Values of volume per atom, density and transverse speed of sound for 9 crystals that contain silver are given below. They were computed with LAMMPS using EAM.

| crystal | volume per atom (Å³) | density (g/cm³) | transverse speed of sound (km/s) |
|---|---|---|---|
| AgAu2Pt3 (C2) | 15.620 | 19.260 | 1.510 |
| AgAuPt2 (P2/m) | 15.567 | 18.534 | 1.589 |
| Ag2Au2Pt (P2/c) | 16.311 | 16.386 | 1.482 |
| Cu3AgPt2 (Amm2) | 13.282 | 14.350 | 1.789 |
| Ni2AgAu (P2/m) | 14.373 | 12.195 | 1.745 |
| AgPd3 (Cu3Au type) | 15.169 | 11.689 | 1.918 |
| Fe5Ni4AgPt2 (Pmm2) | 12.210 | 11.469 | 1.587 |
| Ag3Mo5 (C2/m) | 16.728 | 9.968 | 2.679 |
| Co5Ni4Ag (P3m1) | 11.747 | 9.009 | 2.514 |

The highest transverse speed of sound in the table is that of Ag3Mo5 (2.679 km/s), the lowest that of Ag2Au2Pt (1.482 km/s). Transverse speed of sound and density tend to move in opposite directions across the table. Cu3AgPt2 departs from the tendency relative to Fe5Ni4AgPt2: transverse speed of sound 1.789 km/s against 1.587 km/s, density 14.350 g/cm³ against 11.469 g/cm³. Its density is thus higher although its transverse speed of sound is higher.